Below are surface energy and minimum direct gap of 8 films with (100) faces, all computed with r2SCAN in VASP.

```
crystal          crystal structure    film  surface energy (J/m²)  minimum direct gap (eV)
GaIn4As5(100)                  I-4   9.5 Å                    0.9                     1.09
YSc2InN4(100)               I4/mmm  11.6 Å                    1.1                     1.35
AlIn2Sb3(100)                I-4m2   9.1 Å                    0.5                     1.08
Lu4S5O(100)                     C2  14.7 Å                    0.7                     2.98
LaTaSiGeO8(100)              I-4m2   6.9 Å                    0.7                     3.43
In2O3(100)                    C2/m  17.4 Å                    1.0                     1.28
KNa2AsO4(100)                I-42m   5.7 Å                    0.6                     4.00
MgTaNbO6(100)              P-42_1m   9.5 Å                    1.2                     3.28
```

In this table, minimum direct gap and surface energy show no clear relation. The minimum direct gap of GaIn4As5(100) (1.09 eV) is close to that of AlIn2Sb3(100) (1.08 eV). Their surface energies, 0.9 J/m² and 0.5 J/m², are not. The largest minimum direct gap belongs to KNa2AsO4(100) (4.00 eV), the smallest to AlIn2Sb3(100) (1.08 eV). Mean minimum direct gap: 1.20 eV for the 4 crystals that contain indium, 3.42 eV for the rest.